Below are minimum optical phonon frequency and elastic constant C44 of 18 crystals of space group R3m, all computed with MACE-MPA-0 using MACE 0.3.16.

```json
[
  {"crystal": "ZnGeN2", "min. optical phonon at Γ (cm⁻¹)": 118, "C44 (GPa)": 63},
  {"crystal": "Al2CoCu", "min. optical phonon at Γ (cm⁻¹)": 94, "C44 (GPa)": 46},
  {"crystal": "Co2NiCu", "min. optical phonon at Γ (cm⁻¹)": 93, "C44 (GPa)": 73},
  {"crystal": "LuYBiP", "min. optical phonon at Γ (cm⁻¹)": 88, "C44 (GPa)": 55},
  {"crystal": "RuBiO3", "min. optical phonon at Γ (cm⁻¹)": 80, "C44 (GPa)": 45},
  {"crystal": "BaTiNi2Sb2", "min. optical phonon at Γ (cm⁻¹)": 69, "C44 (GPa)": 36},
  {"crystal": "Fe2Co2Pt", "min. optical phonon at Γ (cm⁻¹)": 62, "C44 (GPa)": 52},
  {"crystal": "Al3CoCu3", "min. optical phonon at Γ (cm⁻¹)": 58, "C44 (GPa)": 43},
  {"crystal": "Si5Ge4C", "min. optical phonon at Γ (cm⁻¹)": 54, "C44 (GPa)": 35},
  {"crystal": "CdSnP2", "min. optical phonon at Γ (cm⁻¹)": 52, "C44 (GPa)": 13},
  {"crystal": "Zn3CdO4", "min. optical phonon at Γ (cm⁻¹)": 45, "C44 (GPa)": 25},
  {"crystal": "Al5B2As5P2", "min. optical phonon at Γ (cm⁻¹)": 41, "C44 (GPa)": 34},
  {"crystal": "Fe4CoNi3", "min. optical phonon at Γ (cm⁻¹)": 39, "C44 (GPa)": 43},
  {"crystal": "Mg2Cu3O5", "min. optical phonon at Γ (cm⁻¹)": 39, "C44 (GPa)": 15},
  {"crystal": "Al2Ga3Sb2As3", "min. optical phonon at Γ (cm⁻¹)": 38, "C44 (GPa)": 24},
  {"crystal": "YInS2", "min. optical phonon at Γ (cm⁻¹)": 37, "C44 (GPa)": 10},
  {"crystal": "MgCd4S5", "min. optical phonon at Γ (cm⁻¹)": 28, "C44 (GPa)": 13},
  {"crystal": "In4CdAs4Te", "min. optical phonon at Γ (cm⁻¹)": 23, "C44 (GPa)": 15}
]
```

The highest minimum optical phonon frequency belongs to ZnGeN2 (118 cm⁻¹), the lowest to In4CdAs4Te (23 cm⁻¹). A higher elastic constant C44 mostly goes with a higher minimum optical phonon frequency. This does not hold for Fe4CoNi3 and CdSnP2. Although Fe4CoNi3 has the higher elastic constant C44 (43 GPa against 13 GPa), its minimum optical phonon frequency of 39 cm⁻¹ is lower than the 52 cm⁻¹ of CdSnP2. In a further exception, the elastic constant C44 of LuYBiP is higher than that of Al2CoCu, 55 GPa against 46 GPa, while its minimum optical phonon frequency is lower, 88 cm⁻¹ against 94 cm⁻¹. Calculations of this kind do not show whether all of these crystals can be made, and some exist only on paper.